Results for crystals of space group R3 that contain tin: band gaps

We calculate band gaps for 10 crystals of space group R3 that contain tin with PBE, running FLEUR, and list the results below. Mean atomic mass needs no calculation. The formula fixes it.

| crystal | mean atomic mass (u) | band gap (eV) |
|---|---|---|
| CoNi3Sn4 | 89 | 0.00 |
| Si7Sn | 39 | 0.00 |
| Ni3RuSn4 | 94 | 0.00 |
| ZnHgSn2O6 | 60 | 0.56 |
| Cd2GeSnO6 | 51 | 0.61 |
| ZnCdGeSnO6 | 47 | 1.31 |
| MgCdSn2O6 | 47 | 1.63 |
| MgZnSn2O6 | 42 | 1.68 |
| LiTiSnSbO6 | 39 | 1.75 |
| Mg2SiSnO6 | 29 | 3.40 |

Mean band gap: 2.24 eV for the 3 crystals that contain magnesium, 0.60 eV for all others. The band gap and the mean atomic mass tend to move in opposite directions: a larger band gap usually comes with a lower mean atomic mass. Cd2GeSnO6 and Si7Sn do not fit the tendency. With the larger band gap (0.61 eV against 0.00 eV), Cd2GeSnO6 still has the higher mean atomic mass (51 u against 39 u). Measured band gaps are usually larger than those calculated with PBE.